## Calculated change in volume per atom and maximum gap near the Fermi level for point defects in crystals that contain lithium

Below are the change in volume per atom and maximum gap near the Fermi level of 9 point defects in crystals that contain lithium. Each value was computed with PBE in Quantum ESPRESSO 7.5.

```
crystal    crystal structure                                                               defect  change in volume (%)  max. gap near the Fermi level (eV)
LiF                   I4/mmm  Cd-doped, +0.5% biaxial strain in the (001) plane, cell of 32 atoms                 13.37                                4.36
LiAsF6                   R-3                                           Sn-doped, cell of 32 atoms                  8.10                                5.10
Li2CN2                I4/mmm                                            P-doped, cell of 45 atoms                  4.57                                3.19
LiAlO2                  R-3m                       25% Cd, +1% biaxial strain in the (0001) plane                  3.22                                4.00
LiScS2                  R-3m                                           Sb-doped, cell of 28 atoms                  2.85                                0.54
LiHF2                   R-3m                                           Na-doped, cell of 64 atoms                  2.60                                7.91
Li2Se           antifluorite                                            I-doped, cell of 48 atoms                  2.20                                2.72
Li2IrReO6                R-3                                                               25% Zn                  1.98                                0.27
LiCoO2                  R-3m                                            F-doped, cell of 28 atoms                  1.41                                0.31
```

Crystals with a larger change in volume per atom tend to have a larger maximum gap near the Fermi level. The tendency does not hold for P-doped Li2CN2 and Na-doped LiHF2. The change in volume per atom of P-doped Li2CN2, 4.57 %, is larger than that of Na-doped LiHF2, 2.60 %, but its maximum gap near the Fermi level, 3.19 eV, is smaller than the 7.91 eV of Na-doped LiHF2.